This data set lists the minimum direct gap and surface energy of 15 films that contain gallium, all calculated with PBEsol in Quantum ESPRESSO.

```
crystal	crystal structure	film	minimum direct gap (eV)	surface energy (J/m²)
AlGaInN3(001)	P2_1	4.9 Å	1.31	2.07
AlGaInP3(11-20)	P3m1	5.9 Å	0.64	0.85
GaIn2As3(100)	Imm2	8.4 Å	0.93	0.56
Ga3InP4(010)	Cm	5.9 Å	0.62	0.85
Ga2InAs3(110)	Cmc2_1	8.0 Å	1.30	0.52
Ga2InSb3(100)	Imm2	4.4 Å	1.25	0.43
Al2Ga3As5(100)	I-4m2	4.0 Å	1.61	0.61
AlGaIn3As5(11-20)	R3m	4.2 Å	1.74	0.48
Ga2In3AsP4(010)	Imm2	4.1 Å	1.23	0.58
GaIn2AsP2(010)	Imm2	6.1 Å	0.81	0.77
Ga2In3SbAs4(100)	Imm2	4.2 Å	0.94	0.45
Ga3As2N(11-20)	P3m1	5.6 Å	0.73	0.48
GaAuO3(010)	Cc	18.8 Å	1.39	0.65
Ga3In2As5(100)	C2	18.5 Å	0.84	0.82
AlGaPN(010)	Cm	5.2 Å	1.23	1.04
```

AlGaInN3(001) has the highest surface energy in this set, 2.07 J/m², while Ga2InSb3(100) has the lowest, 0.43 J/m². Comparing the surface energy with the minimum direct gap across the table, no clear pattern appears. If the table is split into the 3 crystals that contain nitrogen and the rest, the mean surface energy is 1.20 J/m² for the first group and 0.63 J/m² for the second.